### Lattice parameter b and Drude plasma energy across a set of crystals of space group Pmm2

Each row of the table is one of 6 crystals of space group Pmm2, and the columns give the lattice parameter b and Drude plasma energy. These values were obtained by calculation with r2SCAN in VASP.

```
crystal  b (Å)  Drude plasma energy (eV)
AlAsPN    4.21                      3.90
WMoSiC    3.07                      4.16
TiNbCN    2.99                      3.78
WMoSiN    2.98                      4.04
TaWSiC    2.90                      4.21
VWSiC     2.86                      3.42
```

Plotting lattice parameter b against Drude plasma energy for these crystals would give no clear trend. Scanning the Drude plasma energy column, you will find the largest value for TaWSiC, at 4.21 eV, and the smallest for VWSiC, at 3.42 eV.